This table gives calculated mean nearest-neighbour distance, maximum zone-centre phonon frequency without LO shift and density for 15 crystals that contain sulfur. The method is PET-OMAD-S, and the program is UPET.

```
crystal,structure,mean nearest-neighbour distance (Å),"max. phonon at Γ, no LO shift (cm⁻¹)",density (g/cm³)
CaCrS4,I4_1/amd,2.19,538,2.587
LiSbS3,R3c,2.49,337,3.756
Be3CdSe2S2,P3m1,2.17,619,4.179
LuBS3,R-3c,1.98,828,4.553
HfSiS4,Cmmm,2.34,463,4.814
MgAg2SnTe3S,Cc,2.58,331,5.367
BeCd2HgS4,Pm,2.31,531,5.386
Cd6Te2SeS3,P31m,2.58,261,5.412
Cd2TeS,P3m1,2.60,257,5.455
Cd5HgSeS5,P3m1,2.54,290,5.461
Cd5Se4S,I-4m2,2.60,257,5.509
CdHgSnSe2S2,C2,2.49,327,5.710
GaAuS2,I-42d,2.34,345,6.597
Zn2Pb2Te3S,Pm,2.64,259,6.854
Tl2BiSbS4,C2/m,2.86,238,7.094
```

LuBS3 has the highest maximum zone-centre phonon frequency without LO shift in the table, 828 cm⁻¹, and Tl2BiSbS4 has the lowest, at 238 cm⁻¹. The maximum zone-centre phonon frequency without LO shift and the mean nearest-neighbour distance tend to move in opposite directions: a higher maximum zone-centre phonon frequency without LO shift usually comes with a smaller mean nearest-neighbour distance. Compare MgAg2SnTe3S with Cd5HgSeS5: a higher maximum zone-centre phonon frequency without LO shift for MgAg2SnTe3S (331 cm⁻¹ against 290 cm⁻¹) comes with a larger mean nearest-neighbour distance (2.58 Å against 2.54 Å).